**Table of calculated substitution energy and change in volume per atom for copper-doped crystals**

The following table contains 11 copper-doped crystals. For each, the substitution energy and change in volume per atom were computed with r2SCAN in the unnamed code.

| crystal | crystal structure | defect | substitution energy (eV) | change in volume (%) |
|---|---|---|---|---|
| CdAg2SiS4 | Pmn2_1 | Cu-doped, cell of 32 atoms | 1.5 | -2.63 |
| CoNi3Si8 | Cmmm | Cu-doped, cell of 24 atoms | 2.1 | 1.64 |
| Pt5Rh | P4/mmm | Cu-doped, cell of 54 atoms | -0.3 | -0.41 |
| Co3NiSi8 | I4/mmm | Cu-doped, cell of 48 atoms | 1.4 | 0.43 |
| HfSiO4 | I4_1/amd | Cu-doped, cell of 48 atoms | 13.8 | -0.44 |
| FeNi3 | Cu3Au type | Cu-doped, cell of 32 atoms | 0.5 | 0.28 |
| Cr3Rh | Pm-3n | Cu-doped, cell of 32 atoms | 0.5 | -0.77 |
| RuSi | P2_13 | Cu-doped, cell of 64 atoms | 1.3 | -0.30 |
| Ta | bcc | Cu-doped, cell of 32 atoms | 0.7 | -0.99 |
| V3Co | Pm-3n | Cu-doped, cell of 32 atoms | 0.9 | 0.51 |
| SiC | zinc blende | Cu-doped, cell of 54 atoms | 5.2 | 0.47 |

No crystal in the table exceeds the change in volume per atom of Cu-doped CoNi3Si8, which is 1.64 %, and none falls below that of Cu-doped CdAg2SiS4, which is -2.63 %. For the crystals listed, the change in volume per atom gives no reliable indication of the substitution energy. The defects are neutral, and each energy is referenced to the pure elements as the source or sink of the exchanged atoms.